The table below gives the basal-plane Drude plasma energy and mean nearest-neighbour distance for 9 crystals of space group P4/nmm that contain molybdenum, all of them calculated with PBEsol in the unnamed code.

```
crystal,basal-plane Drude plasma energy (eV),mean nearest-neighbour distance (Å)
MoSiGe,2.1,2.5957
MoSiAs,4.2,2.5480
TaMoN,4.8,2.1667
TiCuMo,5.0,2.6090
AgMo,5.4,2.6679
RuMoN,6.6,2.2551
WMo,7.7,2.7184
TaMo,7.8,2.7451
NbMo,8.3,2.7471
```

As a rule, though not without exception, a crystal with a higher basal-plane Drude plasma energy also has a larger mean nearest-neighbour distance here. The trend breaks down for TaMoN relative to MoSiGe. Its basal-plane Drude plasma energy is higher, at 4.8 eV against 2.1 eV, but its mean nearest-neighbour distance is smaller, at 2.1667 Å against 2.5957 Å. The mean nearest-neighbour distance ranges from 2.1667 Å for TaMoN to 2.7471 Å for NbMo.